Included here are 9 crystals that contain aluminium, each with its elastic constant C33, bulk modulus and formation energy. The calculations were carried out in GPAW at the WC level.

```
crystal    structure  C33 (GPa)  bulk modulus (GPa)  formation energy (eV/atom)
LaAlGa         P-6m2         83               68.54                     -0.5876
Al2SbAs        P-4m2         92               62.36                     -0.2662
Al3AsP2        I-4m2        121               82.22                     -0.5506
AlAs        wurtzite        147               72.63                     -0.4504
Al3As2P         P3m1        149               77.23                     -0.4977
Al3AsP2         P3m1        158               82.16                     -0.5495
AlGaB2As4      P-42m        186               96.56                     -0.0014
Al3P2N          P3m1        232              102.90                     -0.5967
AlB2AsP2       I-4m2        248              124.23                     -0.1819
```

There is a broad tendency for a higher bulk modulus to go with a higher elastic constant C33. The trend does not hold for Al3AsP2 (I-4m2) and Al3As2P. Although Al3AsP2 (I-4m2) has the higher bulk modulus of the two (82.22 GPa versus 77.23 GPa), its elastic constant C33 of 121 GPa is lower than that of Al3As2P (149 GPa). Taking only the 5 crystals that contain phosphorus, the mean elastic constant C33 comes to 182 GPa. The other crystals give a mean of 127 GPa. The highest elastic constant C33 in the table belongs to AlB2AsP2 (248 GPa), and the lowest to LaAlGa (83 GPa).